For 12 crystals that contain gallium, the band gap, effective hole mass and effective electron mass were calculated with LDA in VASP. The results follow. The structures used here are those obtained by relaxation with PBE. The mean atomic mass follows directly from each formula and is not a calculated quantity.

\begin{tabular}{lrrrrr}
\hline
crystal & structure & band gap (eV) & hole mass (mₑ) & electron mass (mₑ) & mean atomic mass (u) \\
\hline
Ga4Te2SeS & Pm & 0.7 & 0.8 & 0.30 & 81 \\
Ga2Se3 & Cc & 0.8 & 0.3 & 0.12 & 75 \\
LiGaAsI & R3m & 0.6 & 0.1 & 0.06 & 70 \\
AlGa2In2P5 & R3m & 0.7 & 0.2 & 0.08 & 55 \\
Al3GaIn2P6 & P3m1 & 1.0 & 0.3 & 0.14 & 47 \\
Y2GaInO6 & P-6m2 & 2.1 & 1.2 & 0.36 & 46 \\
AlGaWO6 & P-42\_1m & 1.2 & 1.7 & 0.70 & 42 \\
AlGa3B2P6 & Cm & 0.8 & 0.3 & 0.35 & 37 \\
Al3GaS6 & R3 & 1.7 & 0.7 & 0.67 & 34 \\
AlGaSeO6 & P-42\_1m & 0.4 & 1.5 & 0.26 & 30 \\
AlGaO3 & R-3 & 3.7 & 1.6 & 0.31 & 29 \\
ScGaSi2O7 & C2 & 3.9 & 2.2 & 0.61 & 26 \\
\hline
\end{tabular}

No crystal in the table exceeds the effective hole mass of ScGaSi2O7, which is 2.2 mₑ. None falls below that of LiGaAsI, which is 0.1 mₑ. The effective hole mass and the effective electron mass broadly increase together across the table. Compare AlGaO3 and Al3GaS6. The effective hole mass is larger for AlGaO3 (1.6 mₑ) than for Al3GaS6 (0.7 mₑ), while the effective electron mass is smaller for AlGaO3 (0.31 mₑ) than for Al3GaS6 (0.67 mₑ). A further exception is AlGaSeO6, which has a larger effective hole mass than AlGa3B2P6 (1.5 mₑ against 0.3 mₑ), yet its effective electron mass is smaller: 0.26 mₑ against 0.35 mₑ. Crystals that contain oxygen, 5 in number, show a mean effective hole mass of 1.6 mₑ, while the others show 0.4 mₑ.